Calculated minimum optical phonon frequency and lattice parameter a across crystals of space group F-43m that contain gold

This table covers 10 crystals of space group F-43m that contain gold. Its columns show the minimum optical phonon frequency and lattice parameter a. Each value is the result of a calculation with PBEsol, done in the unnamed code.

```
crystal   min. optical phonon at Γ (cm⁻¹)  a (Å)
MnAlFeAu                            168.5  5.993
LiZnAuSn                             94.5  6.498
LiAgAuSn                            102.4  6.547
InAgAu2                              92.3  6.589
LiScAuSn                            110.7  6.615
LiCdAuSn                             88.6  6.695
LiInAuSn                             65.5  6.836
InCu4Au                              71.3  6.920
LiAu5                               -32.4  7.618
CdAu5                               -45.3  7.650
```

In most cases, the crystal with the larger lattice parameter a has the lower minimum optical phonon frequency. The tendency does not hold for LiScAuSn and LiZnAuSn. With 6.615 Å against 6.498 Å, LiScAuSn has the larger lattice parameter a, but with 110.7 cm⁻¹ against 94.5 cm⁻¹, its minimum optical phonon frequency is higher. MnAlFeAu has the highest minimum optical phonon frequency in the table, at 168.5 cm⁻¹. CdAu5 has the lowest, at -45.3 cm⁻¹. In the table, a negative phonon frequency stands for an imaginary one. An imaginary frequency means the structure is not stable in this form.